What follows is a table of quasiparticle mass enhancement, Sommerfeld coefficient, maximum instantaneous d-shell moment and maximum lasting d-shell moment for 9 elemental crystals, computed with w2dynamics 1.1.5 on the bands of Quantum ESPRESSO 7.5 at the PBEsol+DMFT level. Structural relaxation was done in a separate, earlier step with r2SCAN, and the values here were computed on the resulting structures. DMFT describes the paramagnet at 600 K.

```
crystal	structure	mass enhancement	Sommerfeld coefficient γ (mJ/(K²·mol of atoms))	max. instantaneous moment of a d shell (μB)	max. lasting moment of a d shell (μB)
Mo	Fddd	1.11	1.8	1.8	0.033
Pd	hcp	1.31	7.8	0.7	0.140
Mo	Ibam	1.12	3.1	1.8	0.129
Ru	Fmm2	1.19	2.2	1.6	0.100
Pd	P6_3/mmc	1.30	7.6	0.7	0.139
Ru	bcc	1.46	6.6	1.6	0.368
Rh	hcp	1.25	4.7	1.3	0.169
Rh	P6_3/mmc	1.23	3.9	1.3	0.142
Nb	hcp	1.13	3.8	1.8	0.131
```

Of all entries, Ru (bcc) has the largest maximum lasting d-shell moment, at 0.368 μB, while Mo (Fddd) has the smallest maximum lasting d-shell moment, at 0.033 μB. Looking at the quasiparticle mass enhancement and the maximum lasting d-shell moment side by side, the two tend to increase together: a larger quasiparticle mass enhancement mostly comes with a larger maximum lasting d-shell moment. An example that runs the other way is Pd (hcp), whose quasiparticle mass enhancement of 1.31 is larger than the 1.25 of Rh (hcp), while its maximum lasting d-shell moment, 0.140 μB, is smaller than the 0.169 μB found for Rh (hcp).